Listed below are the maximum atomic spin moment and degree of spin polarisation near the Fermi level of 11 crystals that contain oxygen, each of them calculated at the PBEsol level with VASP 6.6.1.

| crystal | structure | max. spin moment of an atom (μB) | degree of spin polarisation (%) |
|---|---|---|---|
| SrHfRu2O6 | Fm-3m | 0.5 | 50 |
| VMnB2O6 | R-3 | 4.1 | 100 |
| KLaRu2O6 | I-42m | 1.0 | 15 |
| TaRuPb2O6 | Pmm2 | 0.7 | 43 |
| NiBiO3 | Imma | 0.3 | 11 |
| CoNiAs2O6 | P4mm | 0.6 | 38 |
| ScTiO3 | R3c | 0.7 | 19 |
| NaNiO2 | R-3m | 0.7 | 100 |
| Zr2FePbO6 | P4/mmm | 3.6 | 100 |
| CaFePb2O4 | Pmmm | 2.9 | 54 |
| MnAlBi2O6 | R3 | 3.6 | 100 |

Within this set, VMnB2O6 has the largest maximum atomic spin moment, at 4.1 μB, whereas NiBiO3 has the smallest maximum atomic spin moment, at 0.3 μB. Looking across the table, the degree of spin polarisation near the Fermi level is mostly higher where the maximum atomic spin moment is larger, even if this does not hold for every pair of crystals. KLaRu2O6 runs against this tendency: its maximum atomic spin moment of 1.0 μB is larger than that of SrHfRu2O6 (0.5 μB), yet its degree of spin polarisation near the Fermi level, 15 %, is lower than the 50 % found for SrHfRu2O6. The mean maximum atomic spin moment is 0.5 μB among the 3 crystals that contain nickel and 2.1 μB among those that do not.